Calculations with PBE+D3(BJ) in VASP 6.6.1 were carried out for 11 point defects in crystals that contain selenium. The resulting distance to the site's neighbours and change in volume per atom are summarized in the table.

| crystal | crystal structure | defect | mean distance to neighbours (Å) | change in volume (%) |
|---|---|---|---|---|
| W4Se3S5 | Cm | 25% Sb | 2.679 | 6.795 |
| NbMoSe4 | P-6m2 | Bi-doped, cell of 24 atoms | 2.783 | 4.843 |
| GaInSe2 | P3m1 | 25% Sn | 2.824 | 0.908 |
| Al4Se3S | P3m1 | Cl-doped, cell of 32 atoms | 2.608 | 0.385 |
| HfTi4Se7S3 | P3m1 | 11.1% P | 2.416 | -0.369 |
| TaWSe3S | Pm | 8.33% As | 2.632 | -0.526 |
| Pt4TeSe5S2 | Cm | 16.7% As | 2.535 | -0.552 |
| GaIn3TeSe3 | P3m1 | 16.7% As | 2.604 | -0.668 |
| Mo4Te4Se3S | P3m1 | Sb-doped, cell of 36 atoms | 2.772 | -0.808 |
| Nb2Se3S | P3m1 | N-doped, cell of 24 atoms | 2.022 | -1.181 |
| TeSe5 | C2 | 20% Sb | 2.812 | -1.274 |

No clear relation between change in volume per atom and distance to the site's neighbours is apparent in this table.